Below are calculated values of the substitution energy and maximum gap near the Fermi level for 7 point defects in crystals that contain sulfur. The method throughout was optB88-vdW, run in CP2K.

```
crystal	crystal structure	defect	substitution energy (eV)	max. gap near the Fermi level (eV)
HfS2	CdI2 type	Zr-doped, cell of 27 atoms	0.226	1.0
Hf3Se5S	–	As-doped, sheet, cell of 36 atoms	2.723	0.6
K2SnAs2S6	P-3	Si-doped, cell of 33 atoms	0.116	0.7
WTeS	P-3m1	As-doped, −2.25% biaxial strain in the (0001) plane, cell of 24 atoms	-0.289	0.3
WS2	P6_3/mmc	Lu-doped, cell of 24 atoms	0.616	0.4
PtSnS4	P-3m1	Bi-doped, +2% biaxial strain in the (0001) plane, cell of 24 atoms	1.126	0.4
BaSnS2	P2_1/c	Sr-doped, cell of 32 atoms	0.070	1.6
```

The highest substitution energy in the table belongs to As-doped Hf3Se5S (2.723 eV), and the lowest to As-doped WTeS (-0.289 eV). No obvious pattern links the substitution energy of these crystals to their maximum gap near the Fermi level.

The defects are neutral, and their energies are for atoms exchanged with the pure elements.